Films with (001) faces: calculated density of states near the Fermi level and work function

Using GPAW with r2SCAN, we calculated the density of states near the Fermi level and work function of 10 films with (001) faces, and the results are collected in the table. Structures used here were relaxed beforehand with PBE.

| crystal | crystal structure | film | DOS within 0.2 eV of the Fermi level (states/eV per atom) | work function (eV) |
|---|---|---|---|---|
| NbC(001) | rock salt | 6.7 Å | 0.37 | 3.5 |
| WSi2(001) | I4/mmm | 7.9 Å | 0.49 | 4.6 |
| WB(001) | Cmcm | 9.3 Å | 0.57 | 4.5 |
| RhGe(001) | Pnma | 9.7 Å | 0.54 | 4.6 |
| Mo(001) | bcc | 6.3 Å | 1.17 | 3.8 |
| Te(001) | Pm-3m | 19.2 Å | 0.59 | 4.8 |
| SiC(001) | rock salt | 4.1 Å | 0.45 | 4.7 |
| MoSiGe(001) | Cmcm | 9.3 Å | 0.51 | 4.3 |
| Au(001) | fcc | 10.4 Å | 0.28 | 5.1 |
| ZrC(001) | rock salt | 11.8 Å | 0.14 | 4.1 |

Mo(001) has the highest density of states near the Fermi level in the table, at 1.17 states/eV per atom, and ZrC(001) the lowest, at 0.14 states/eV per atom. Sorted by work function, the crystals fall in no recognizable order of density of states near the Fermi level. Of the entries, 3 contain carbon. Their mean density of states near the Fermi level is 0.32 states/eV per atom, against 0.59 states/eV per atom for the remainder.